## Calculated Young's modulus, density of states near the Fermi level and Poisson's ratio of crystals of space group P6/mmm

Each row of the table belongs to one of 10 crystals of space group P6/mmm and gives Young's modulus, density of states near the Fermi level and Poisson's ratio, calculated with r2SCAN in VASP.

| crystal | Young's modulus (GPa) | DOS within 0.2 eV of the Fermi level (states/eV per atom) | Poisson's ratio |
|---|---|---|---|
| VB2 | 593.57 | 0.38 | 0.1669 |
| TiNbB4 | 575.47 | 0.24 | 0.1553 |
| HfB2 | 574.52 | 0.10 | 0.1344 |
| ScNbB4 | 550.42 | 0.16 | 0.1237 |
| MoB2 | 430.07 | 0.47 | 0.2712 |
| YB2 | 358.93 | 0.29 | 0.1419 |
| RhPb | 145.31 | 0.34 | 0.3059 |
| Zr | 130.84 | 0.91 | 0.2770 |
| SrIn2 | 44.30 | 0.49 | 0.2313 |
| SrHg2 | 40.87 | 0.59 | 0.3147 |

In most cases, the density of states near the Fermi level is higher where the Poisson's ratio is higher. Compare RhPb with SrIn2: RhPb has the higher Poisson's ratio, 0.3059 against 0.2313, and still its density of states near the Fermi level (0.34 states/eV per atom) is lower than that of SrIn2 (0.49 states/eV per atom). On average, the density of states near the Fermi level is 0.27 states/eV per atom for the 6 crystals that contain boron and 0.58 states/eV per atom for the others.